In VASP, with PBEsol, the density, mean nearest-neighbour distance and density of states near the Fermi level were calculated for 10 crystals that contain titanium, and the table reports the results.

```
crystal      structure  density (g/cm³)  mean nearest-neighbour distance (Å)  DOS within 0.2 eV of the Fermi level (states/eV per atom)
TiTaMo4           Cmmm           10.821                                2.700                                                       0.57
Ti2Ni2Si3Ge         Pm            5.655                                2.400                                                       0.57
CaZrTi2O6        Fm-3m            4.803                                2.069                                                       0.53
ScTi2BiO6           R3            6.362                                2.040                                                       0.47
ZrTi2Nb2N5         R3m            7.154                                2.159                                                       0.43
ZrHfTi2NbN5       Imm2            8.341                                2.165                                                       0.40
Sr2TiMoO6         I4/m            5.700                                2.123                                                       0.31
Ti2GaAgO6       P4/mmm            5.522                                2.038                                                       0.25
HfTi3WC5           R3m            9.024                                2.172                                                       0.24
NaTi2O4           Imm2            3.617                                1.943                                                       0.17
```

Where the mean nearest-neighbour distance is larger, the density is usually higher too. An exception is Ti2Ni2Si3Ge against ZrTi2Nb2N5: Ti2Ni2Si3Ge has the larger mean nearest-neighbour distance of the two (2.400 Å against 2.159 Å), yet its density of 5.655 g/cm³ is lower than that of ZrTi2Nb2N5 (7.154 g/cm³). Of all entries, TiTaMo4 shows the highest density and NaTi2O4 the lowest, with 10.821 g/cm³ and 3.617 g/cm³ respectively. Of the entries, 5 contain oxygen, and their mean density is 5.201 g/cm³, compared with 8.199 g/cm³ for the remaining crystals.

Some of these crystals exist only on paper, and calculations like these do not tell whether all of them can be made.